The table lists the Young's modulus and mean nearest-neighbour distance of 14 crystals that contain indium. All values were calculated with SevenNet-l3i5 in SevenNet.

| crystal | Young's modulus (GPa) | mean nearest-neighbour distance (Å) |
|---|---|---|
| InB2N3 (Cmc2_1) | 210.50 | 1.67 |
| Sc3InSi4O14 (C2) | 176.04 | 1.73 |
| Mg4NbInO8 (I-4) | 77.07 | 1.92 |
| ScGa2InO6 (P-3m1) | 195.15 | 2.00 |
| In2GeSnO6 (R3) | 116.91 | 2.03 |
| NaInSnO4 (Pmc2_1) | 120.26 | 2.14 |
| Sc2InN3 (I4/mmm) | 271.78 | 2.24 |
| InCu2N (R-3m) | 40.41 | 2.27 |
| AlGaIn2S6 (R3) | 67.54 | 2.46 |
| AlGaInAs3 (P3m1) | 70.44 | 2.52 |
| In4AsP3 (P-43m) | 78.97 | 2.60 |
| In4As3P (Amm2) | 61.50 | 2.63 |
| In4Sb3P (P-4m2) | 41.86 | 2.78 |
| YIn (CsCl type) | 23.68 | 3.27 |

In this table, the mean nearest-neighbour distance tends to be smaller where the Young's modulus is higher. Sc2InN3 and Mg4NbInO8 do not fit the tendency. The Young's modulus is 271.78 GPa for Sc2InN3 and 77.07 GPa for Mg4NbInO8. The mean nearest-neighbour distance is 2.24 Å for Sc2InN3 and 1.92 Å for Mg4NbInO8, so the mean nearest-neighbour distance of Sc2InN3 is larger.

One more exception comes from In4AsP3 and InCu2N. Although the Young's modulus of In4AsP3 is higher at 78.97 GPa, compared with 40.41 GPa for InCu2N, the mean nearest-neighbour distance of In4AsP3 is larger at 2.60 Å, compared with 2.27 Å for InCu2N. YIn has the largest mean nearest-neighbour distance in the table, at 3.27 Å. InB2N3 has the smallest, at 1.67 Å.